### Results for the maximum gap near the Fermi level, distance to the site's neighbours and maximum atomic spin moment of point defects in crystals that contain germanium

Using VASP and PBE, we determined the maximum gap near the Fermi level, distance to the site's neighbours and maximum atomic spin moment of 8 point defects in crystals that contain germanium. The table summarizes these results.

| crystal | crystal structure | defect | max. gap near the Fermi level (eV) | mean distance to neighbours (Å) | max. spin moment of an atom (μB) |
|---|---|---|---|---|---|
| SiGeO4 | I-4 | B-doped, cell of 30 atoms | 4.126 | 1.47 | 0.20 |
| MgZnGe2O6 | R3 | 12.5% Ga | 2.692 | 2.01 | 0.08 |
| TiGeO4 | Pnc2 | Al-doped, cell of 24 atoms | 2.334 | 1.94 | 0.17 |
| ZnGeO3 | R-3 | 25% Ga | 2.038 | 2.01 | 0.12 |
| Si2GeN4 | Pm | 12.5% C | 1.963 | 1.83 | 0.35 |
| Si3Ge3N8 | P31c | Sb-doped, cell of 28 atoms | 1.324 | 2.06 | 0.19 |
| Rb2GeS3 | C2/m | 16.7% N | 1.302 | 1.82 | 0.56 |
| Ge5SnN8 | R-3m | 20% Ga | 0.966 | 1.97 | 0.13 |

In general, a larger distance to the site's neighbours went together with a smaller maximum atomic spin moment, although not in every case. One deviation concerned Sb-doped Si3Ge3N8 and Ge5SnN8 with 20% Ga. Although Sb-doped Si3Ge3N8 had the larger distance to the site's neighbours, with 2.06 Å against 1.97 Å, its maximum atomic spin moment (0.19 μB) was larger than that of Ge5SnN8 with 20% Ga (0.13 μB). A mean distance to the site's neighbours of 1.79 Å was found for the 3 crystals that contain silicon, and one of 1.95 Å for the rest. Of the crystals listed, Sb-doped Si3Ge3N8 had the largest distance to the site's neighbours (2.06 Å) and B-doped SiGeO4 the smallest (1.47 Å).